## Data brief on crystals that contain ruthenium: shear modulus, Debye temperature, elastic constant C44 and mean nearest-neighbour distance

The table lists 11 crystals that contain ruthenium with their shear modulus, Debye temperature, elastic constant C44 and mean nearest-neighbour distance. I calculated all values with MACE-MPA-0 in MACE.

```
crystal     structure  shear modulus (GPa)  elastic Debye temperature (K)  C44 (GPa)  mean nearest-neighbour distance (Å)
CoNiRu2         P-6m2                  124                          489.0      114.0                               2.5642
Zr3HfRu2N6      P-3m1                   96                          486.0       72.1                               2.2267
Ba2ZrRuO6      P4/mmm                   78                          472.8       74.9                               2.2231
Ru2SiGe        P4/mmm                   98                          453.8       74.9                               2.5637
Ru6Si2Ge        P-62m                   87                          415.4      122.7                               2.4007
Sr2RuPbO6      P4/mmm                   60                          407.8       51.5                               2.1892
Co2NiRuSi8        R3m                   41                          398.0       47.5                               2.3304
Nb2RuC       P6_3/mmc                   69                          387.6       48.8                               2.3414
Ti2RuMo        P4/mmm                   57                          359.9       38.4                               2.6963
Ba2RuBiO6       Fm-3m                   48                          343.6       35.4                               2.2331
NiRuBi2         P-3m1                   36                          213.9       57.9                               2.7395
```

As a rule, the shear modulus is higher where the elastic constant C44 is higher, with some exceptions. NiRuBi2 and Ti2RuMo do not fit the tendency. With 57.9 GPa against 38.4 GPa, NiRuBi2 has the higher elastic constant C44, while its shear modulus of 36 GPa is lower than the 57 GPa of Ti2RuMo. Likewise, Ru6Si2Ge and Ru2SiGe do not follow the pattern. The higher elastic constant C44 belongs to Ru6Si2Ge (122.7 GPa vs. 74.9 GPa for Ru2SiGe), while the shear modulus of Ru6Si2Ge, 87 GPa, is lower than that of Ru2SiGe, 98 GPa. I find the highest elastic constant C44 for Ru6Si2Ge (122.7 GPa) and the lowest for Ba2RuBiO6 (35.4 GPa).